### Survey of crystals that contain phosphorus with respect to band gap, formation energy and effective electron mass

This section reports calculated band gap, formation energy and effective electron mass for 6 crystals that contain phosphorus. All values were obtained with PBE+D3(BJ) as implemented in GPAW 26.7.0.

| crystal | structure | band gap (eV) | formation energy (eV/atom) | electron mass (mₑ) |
|---|---|---|---|---|
| B4PN3 | R-3m | 2.379 | −0.708 | 0.649 |
| As4P3Cl3 | Pc | 0.723 | −0.114 | 0.526 |
| SnPbP2 | R3m | 0.458 | 0.111 | 0.387 |
| SnPBr | P3m1 | 0.440 | −0.267 | 0.335 |
| Al2AsP | R3m | 1.349 | −0.491 | 0.321 |
| In2PCl | R3m | 1.203 | −0.284 | 0.202 |

Of the crystals in the table, B4PN3 has the largest band gap at 2.379 eV, and SnPBr the smallest at 0.440 eV. As a rule, the crystals whose formation energy is higher are those whose band gap is smaller. The tendency is not without exceptions. One departure from the trend concerns As4P3Cl3 and SnPBr. With a formation energy of −0.114 eV/atom, As4P3Cl3 lies above SnPBr at −0.267 eV/atom, but its band gap, 0.723 eV, is larger than that of SnPBr, 0.440 eV.